## Point defects in crystals that contain silicon: calculated distance to the site's neighbours and change in volume per atom

Here we look at 12 point defects in crystals that contain silicon. Their distance to the site's neighbours and change in volume per atom, given in the table, come from calculations with PET-OMat-S carried out in UPET.

\begin{tabular}{lrrrr}
\hline
crystal & crystal structure & defect & mean distance to neighbours (Å) & change in volume (\%) \\
\hline
Si14GeSn & P-42m & Ga-doped, cell of 32 atoms & 2.416 & 0.71 \\
Si3N4 & P31c & Re-doped, cell of 28 atoms & 1.962 & 3.12 \\
Si13Ge & Cm & 3.85\% P & 2.355 & -0.75 \\
Si5GeN8 & Pm & C-doped, cell of 42 atoms & 1.797 & 0.79 \\
ZrPt3Si4 & Pm & Ge-doped, cell of 32 atoms & 2.760 & 0.73 \\
Ni3PdSi2Ge2 & Pm & 12.5\% Bi & 2.760 & 3.06 \\
AlCo2Si2 & P-3m1 & Ga-doped, cell of 30 atoms & 2.397 & 0.21 \\
Ni3PtSi4 & R3 & 6.25\% Al & 2.680 & 0.16 \\
W2Mo2Si5Ge3 & Amm2 & 16.7\% Sn & 2.800 & 2.82 \\
TiSi & Cmmm & Nb-doped, +1.2\% biaxial strain in the (100) plane, cell of 32 atoms & 2.778 & 0.15 \\
CoRuSi & P-62m & 11.1\% Ni & 2.557 & -1.49 \\
NbPt2Si3 & Pmc2\_1 & As-doped, cell of 24 atoms & 2.691 & 0.88 \\
\hline
\end{tabular}

Of all the crystals in the table, W2Mo2Si5Ge3 with 16.7% Sn has the largest distance to the site's neighbours, 2.800 Å, and C-doped Si5GeN8 the smallest, 1.797 Å. Sorting the crystals by distance to the site's neighbours leaves the change in volume per atom scattered, so within this table the two are not clearly related.